This section collects mean nearest-neighbour distance, band gap, lattice parameter c and density for 7 crystals of space group Pbcn. All values are my own r2SCAN+rVV10 results from the unnamed code.

| crystal | mean nearest-neighbour distance (Å) | band gap (eV) | c (Å) | density (g/cm³) |
|---|---|---|---|---|
| PbO2 | 2.128 | 0.0 | 5.4517 | 9.79 |
| In2O3 | 2.137 | 1.6 | 5.5956 | 7.54 |
| Y2O3 | 2.230 | 4.9 | 5.8628 | 5.36 |
| NbAlO4 | 1.880 | 3.2 | 4.7511 | 5.10 |
| TiO2 | 1.868 | 3.1 | 4.8855 | 4.35 |
| Se2C | 1.692 | 2.2 | 7.2333 | 3.24 |
| CO2 | 1.161 | 7.3 | 5.6514 | 1.77 |

Where the density is higher, the mean nearest-neighbour distance tends to be larger too. PbO2 goes against this. Its density is higher than that of Y2O3 (9.79 g/cm³ against 5.36 g/cm³), yet its mean nearest-neighbour distance is smaller (2.128 Å against 2.230 Å). At the top end of mean nearest-neighbour distance is Y2O3 with 2.230 Å. At the bottom end is CO2 with 1.161 Å.